**Elastic constant C44, transverse speed of sound and maximum zone-centre phonon frequency without LO shift for a set of crystals that contain zinc**

The table below lists the elastic constant C44, transverse speed of sound and maximum zone-centre phonon frequency without LO shift of 13 crystals that contain zinc, all calculated with PET-OMAD-S in UPET 0.3.1.

```
crystal	structure	C44 (GPa)	transverse speed of sound (km/s)	max. phonon at Γ, no LO shift (cm⁻¹)
La2ZnAgSb4	P-4m2	26.44	1.858	153.16
ZnCd4Te5	R3m	13.29	1.618	184.05
CaZn5	P6/mmm	45.14	2.571	232.59
ZnSnAs2	I-42d	38.88	2.293	240.07
ZnGeAs2	I-42d	47.27	2.630	266.05
CaZnSbF	P4/nmm	21.09	2.065	268.34
Mg2Zn2Te3Se	R3m	12.42	1.822	299.64
ZnS	wurtzite	29.50	2.885	337.11
KLiZnTe2	I-4m2	6.34	1.563	341.22
Lu2ZnS4	spinel	29.18	2.071	349.38
KZnF3	cubic perovskite	32.36	3.002	414.97
Zn2CdO3	I-4m2	39.50	2.158	504.02
Zn2BeS3	P3m1	34.79	3.243	586.73
```

The transverse speed of sound ranges from 1.563 km/s for KLiZnTe2 up to 3.243 km/s for Zn2BeS3. As a rule, though not without exceptions, the crystals whose elastic constant C44 is higher are also those whose transverse speed of sound is higher. You can see an exception in Zn2CdO3 and ZnS: Zn2CdO3 has the higher elastic constant C44 of the two, 39.50 GPa compared with 29.50 GPa, and still its transverse speed of sound (2.158 km/s) is lower than that of ZnS (2.885 km/s). A further exception is CaZn5. Its elastic constant C44 of 45.14 GPa is higher than that of KZnF3, which has 32.36 GPa, but its transverse speed of sound is lower, at 2.571 km/s compared with 3.002 km/s. Grouping the crystals gives the following means for the transverse speed of sound: 1.668 km/s for the 3 that contain tellurium, and 2.478 km/s for the remainder. Although the elastic constant C44 of ZnS (29.50 GPa) is close to that of Lu2ZnS4 (29.18 GPa), the transverse speed of sound is 2.885 km/s for ZnS and 2.071 km/s for Lu2ZnS4.